**A table of mean nearest-neighbour distance, electron affinity and minimum direct gap for films that contain mercury**

Let me start with what is in the table: 6 films that contain mercury and their mean nearest-neighbour distance, electron affinity and minimum direct gap, each value from a VASP 6.6.1 calculation with r2SCAN.

```
crystal            crystal structure    film  mean nearest-neighbour distance (Å)  electron affinity (eV)  minimum direct gap (eV)
Mg3HgSe2S2(11-20)               P3m1  10.4 Å                                 2.47                    3.95                    2.150
HgS(110)                 zinc blende  16.6 Å                                 2.50                    5.22                    0.516
CdHgSeS(11-20)                   R3m   6.4 Å                                 2.53                    4.38                    1.422
Zn4HgTe5(11-20)                  R3m   6.5 Å                                 2.62                    3.59                    1.808
MgHgTe2(11-20)                   R3m   6.9 Å                                 2.77                    3.87                    1.602
CsYHgSe3(110)                   Cmcm  12.2 Å                                 2.82                    3.03                    2.338
```

On the whole, electron affinity and minimum direct gap pull in opposite directions, in the sense that crystals whose electron affinity is larger mostly have a smaller minimum direct gap. Not every pair fits. With 3.95 eV, Mg3HgSe2S2(11-20) has a larger electron affinity than Zn4HgTe5(11-20) (3.59 eV), and still its minimum direct gap of 2.150 eV is larger than that of Zn4HgTe5(11-20), 1.808 eV.